**Computed mean nearest-neighbour distance and surface energy for films with (11-20) faces**

For this numerical experiment the mean nearest-neighbour distance and surface energy of 8 films with (11-20) faces were calculated with PET-OMat-S, using UPET, and the results are collected in the following table.

| crystal | crystal structure | film | mean nearest-neighbour distance (Å) | surface energy (J/m²) |
|---|---|---|---|---|
| NaNdS2(11-20) | R-3m | 4.1 Å | 2.668 | 0.60 |
| BaZrS3(11-20) | P3m1 | 8.9 Å | 2.576 | 0.04 |
| LuSi2(11-20) | P6/mmm | 6.1 Å | 2.564 | 0.69 |
| SiGe2Pb(11-20) | P3m1 | 8.5 Å | 2.521 | 0.45 |
| Ti2Pt2SiGe(11-20) | R3m | 4.2 Å | 2.455 | 1.77 |
| Al4CoRh(11-20) | R-3m | 6.1 Å | 2.418 | 1.37 |
| Ta2GaC(11-20) | P6_3/mmc | 7.7 Å | 2.281 | 2.49 |
| MgGeN2(11-20) | P3m1 | 8.1 Å | 1.872 | 1.10 |

Of all the crystals listed, NaNdS2(11-20) shows the largest mean nearest-neighbour distance (2.668 Å) and MgGeN2(11-20) the smallest (1.872 Å). Crystals with a larger mean nearest-neighbour distance tend to have a lower surface energy, although the trend is not strict. Not all crystals follow the trend, as Ti2Pt2SiGe(11-20) and MgGeN2(11-20) show. The mean nearest-neighbour distance is larger for Ti2Pt2SiGe(11-20) (2.455 Å versus 1.872 Å), but the surface energy of Ti2Pt2SiGe(11-20), 1.77 J/m², is higher than that of MgGeN2(11-20), 1.10 J/m².